### Elastic constant C33 and shear modulus across a set of crystals that contain gallium

For 18 crystals that contain gallium the table gives elastic constant C33 and shear modulus. The numbers were calculated with PET-MAD-S 1.6, run in UPET.

```
crystal             C33 (GPa)  shear modulus (GPa)
GaPO4 (I-4)             59.31                   20
GaIn2SbAs2 (P3m1)      100.99                   25
CaGa2Sb2 (R-3m)         61.35                   26
Mg4GaBi (R-3m)          77.78                   27
Ga4GeSb2Se (I-42m)      81.42                   29
GaSb (wurtzite)        111.52                   31
Ga2CuSbS2 (I-4m2)       86.34                   32
AlGa2As3 (I-4m2)       101.58                   40
ScGaAsN (P3m1)         141.79                   41
Ga2InP3 (P3m1)         153.48                   42
Al2GaP2N (P3m1)        241.51                   58
Al2GaB2P5 (R3m)        252.03                   67
GaInO3 (R3)            223.81                   76
AlGaIn2N4 (P3m1)       328.77                   77
ScAlGa2N4 (P-42m)      243.14                   86
VGaPb2O6 (P4/mmm)      245.94                   94
ScAl5Ga2N8 (P-42m)     275.76                  107
Al2GaN3 (I-4m2)        290.01                  125
```

Crystals with a higher shear modulus tend to have a higher elastic constant C33 as well, though not in every case. Compare Mg4GaBi and GaIn2SbAs2. The shear modulus of Mg4GaBi is higher (27 GPa against 25 GPa), but its elastic constant C33 is lower (77.78 GPa against 100.99 GPa). For the 7 crystals that contain aluminium, the mean elastic constant C33 comes to 247.54 GPa. The others average 122.16 GPa. AlGaIn2N4 has the highest elastic constant C33 in the table, 328.77 GPa, while GaPO4 has the lowest, 59.31 GPa. These results do not settle whether every crystal here can be made. Some of them are only known on paper.